Below you will find 10 crystals with the hcp structure, each with its density and lattice parameter c as calculated in UPET with PET-MAD-S 1.6.

| crystal | density (g/cm³) | c (Å) |
|---|---|---|
| Tl | 11.290 | 5.698 |
| Pd | 11.761 | 4.576 |
| Zn | 7.188 | 5.333 |
| Zr | 6.417 | 5.187 |
| La | 6.279 | 5.695 |
| Mg | 1.773 | 5.174 |
| Mo | 9.936 | 4.961 |
| Re | 20.998 | 4.466 |
| Na | 1.010 | 6.161 |
| Ir | 22.232 | 4.446 |

Ir has the highest density in the table, at 22.232 g/cm³. The lowest density belongs to Na, at 1.010 g/cm³. There is a tendency for a higher density to go with a smaller lattice parameter c. It is a tendency, not a strict rule. An example that does not fit is Tl, whose density of 11.290 g/cm³ is higher than the 1.773 g/cm³ of Mg, while its lattice parameter c, at 5.698 Å, is larger than the 5.174 Å of Mg.